We used VASP 6.6.1 with PW91 to calculate the density and mean nearest-neighbour distance of 10 crystals that contain platinum. The table shows the values.

| crystal | structure | density (g/cm³) | mean nearest-neighbour distance (Å) |
|---|---|---|---|
| PtIr5W6 | Pmm2 | 20.4 | 2.74 |
| ZnPt | P4/mmm | 14.7 | 2.70 |
| LiMgPt4 | P-6 | 14.7 | 2.76 |
| ZrPt | CsCl type | 12.5 | 2.91 |
| NaAlPt3 | P6/mmm | 11.9 | 2.63 |
| Ag2Pt | antifluorite | 11.0 | 2.72 |
| Ga2Pt | antifluorite | 10.2 | 2.61 |
| NiPtAs4 | P2_1/c | 8.7 | 2.43 |
| ZrPtSi2 | Pmc2_1 | 8.4 | 2.57 |
| CoPt2Si6 | Immm | 7.5 | 2.37 |

The largest mean nearest-neighbour distance in the table is that of ZrPt, 2.91 Å. The smallest is that of CoPt2Si6, 2.37 Å. In general, a higher density goes with a larger mean nearest-neighbour distance, with some exceptions. An exception is PtIr5W6. Its density is higher than that of ZrPt (20.4 g/cm³ against 12.5 g/cm³), but its mean nearest-neighbour distance is smaller: 2.74 Å against 2.91 Å. Densities from PW91 are usually slightly too low, because the volumes it gives are slightly larger than measured.